We calculated the formation energy and bulk modulus of 11 crystals that contain oxygen with SevenNet-0 in SevenNet. The table collects the results.

```
crystal    structure  formation energy (eV/atom)  bulk modulus (GPa)
NaNO3           R-3c                     -0.9961               27.54
SiPbO4         F-43m                     -1.5926               57.27
AlGaCu2O4      P-3m1                     -1.7257              164.39
Nb2IrRuO8       Cmmm                     -1.7535              209.72
SiGe2SnO8       P2/m                     -1.8454              220.61
ScGaCu2O4      P-3m1                     -1.8600              136.15
Ca6SnO8        Fm-3m                     -2.7647               96.98
SiO2          P6_222                     -2.8344              132.52
YAlO3           P3m1                     -3.0234               59.62
La2AlGaO6        R-3                     -3.0240              166.52
LaLuO3          Imma                     -3.5754              134.00
```

In the table, the highest bulk modulus belongs to SiGe2SnO8 (220.61 GPa) and the lowest bulk modulus to NaNO3 (27.54 GPa). No clear relation between formation energy and bulk modulus appears in these data.